### Calculated elastic constant C44, shear modulus and maximum zone-centre phonon frequency without LO shift: crystals that contain chromium

This table covers 17 crystals that contain chromium. For each crystal it gives elastic constant C44, shear modulus and maximum zone-centre phonon frequency without LO shift, as calculated with MACE-MPA-0 in MACE 0.3.16.

```
crystal	C44 (GPa)	shear modulus (GPa)	max. phonon at Γ, no LO shift (cm⁻¹)
CrAgSeS (R3m)	17.57	22.4	325.92
CsCrS2 (R-3m)	29.54	30.3	297.36
KLaCrO4 (I4mm)	19.89	33.6	520.03
CrN (rock salt)	10.40	37.5	223.08
Ca2Cr2O5 (P4/mmm)	36.05	48.6	679.59
NbCrSiC (P4/mmm)	8.99	54.0	462.95
Cr3AlN (Pm-3m)	51.65	71.2	579.96
HfCrN2 (P-3m1)	55.68	84.0	434.44
Hf3Cr2N5 (R-3m)	98.37	101.4	477.06
Nb4CrN5 (P-6m2)	43.04	104.5	570.38
HfNbCrN3 (P3m1)	132.19	109.9	503.16
Cr3ReSi4 (R3)	129.93	124.5	428.50
Hf2CrCN2 (I4/mmm)	103.72	126.4	555.84
TaCrC2 (P4/mmm)	127.53	152.5	507.07
CrMo2N3 (P-3m1)	191.34	191.4	622.16
CrMo2N3 (R-3)	193.58	193.7	626.42
Cr4BC (I422)	215.11	208.6	633.00
```

The shear modulus and the elastic constant C44 tend to rise together in this table. One exception is NbCrSiC. Its shear modulus of 54.0 GPa exceeds the 30.3 GPa of CsCrS2. Its elastic constant C44, 8.99 GPa, is nevertheless lower than the 29.54 GPa of CsCrS2. The comparison of Nb4CrN5 with HfCrN2 gives one more exception. The shear modulus is 104.5 GPa for Nb4CrN5 and 84.0 GPa for HfCrN2, so Nb4CrN5 has the higher value. The elastic constant C44 is 43.04 GPa for Nb4CrN5 and 55.68 GPa for HfCrN2, which makes it lower for Nb4CrN5.